Change in volume per atom, substitution energy and distance to the site's neighbours for a set of point defects in crystals that contain zinc

We have now completed SevenNet-l3i5+D3(BJ) calculations in SevenNet 0.13.0 for 15 point defects in crystals that contain zinc, and the table below gives the resulting change in volume per atom, substitution energy and distance to the site's neighbours for each of them.

```
crystal     crystal structure                                                                defect  change in volume (%)  substitution energy (eV)  mean distance to neighbours (Å)
Zn2CuAs2O8                P-1                                             P-doped, cell of 26 atoms                 -2.31                     -3.78                            1.558
ZnBeO2                  I-42d                                            Al-doped, cell of 32 atoms                 -1.25                     -1.90                            1.831
InGaZnO4                  R3m                                            Ge-doped, cell of 28 atoms                  0.38                      1.36                            1.885
ZnGeN2                   P3m1                                             C-doped, cell of 36 atoms                  0.49                      3.39                            1.953
MgZnGe2O6                  R3                                             H-doped, cell of 40 atoms                  1.03                      4.55                            2.036
MgZn3O4                  R-3m                                             F-doped, cell of 32 atoms                  2.11                      0.46                            2.267
MgZnO2                   R-3m                                             P-doped, cell of 32 atoms                  4.89                      5.65                            2.295
Zn4GeSnO8               F-43m                                            Bi-doped, cell of 28 atoms                  6.83                      1.96                            2.328
ZnCd3S4                  P3m1  Ga-doped, −2.4% biaxial strain in the (0001) plane, cell of 32 atoms                  0.30                      0.28                            2.330
Mg4ZnO5                  C2/m                                            As-doped, cell of 30 atoms                  8.01                      8.25                            2.350
ZnCl2                P4_2/nmc                                            Sb-doped, cell of 24 atoms                  4.36                      1.99                            2.663
ZnSe2                    Pa-3                                            Br-doped, cell of 24 atoms                  0.70                     -0.17                            2.724
Cu2ZnSnSe4                I-4                                            Bi-doped, cell of 32 atoms                  1.05                      0.64                            2.758
Mg3ZnTe4                P-43m                                             I-doped, cell of 32 atoms                  0.35                     -0.33                            2.983
Cs4ZnCl6                Im-3m                                            Br-doped, cell of 33 atoms                  0.99                      0.18                            3.524
```

The substitution energy ranges from -3.78 eV for P-doped Zn2CuAs2O8 up to 8.25 eV for As-doped Mg4ZnO5. The table suggests that a larger change in volume per atom goes, more often than not, with a higher substitution energy. This tendency does not hold everywhere. F-doped MgZn3O4 has a larger change in volume per atom than C-doped ZnGeN2 (2.11 % against 0.49 %), yet its substitution energy of 0.46 eV is lower than the 3.39 eV of C-doped ZnGeN2.

All defects considered here are neutral, with energies given for atoms exchanged with the pure elements.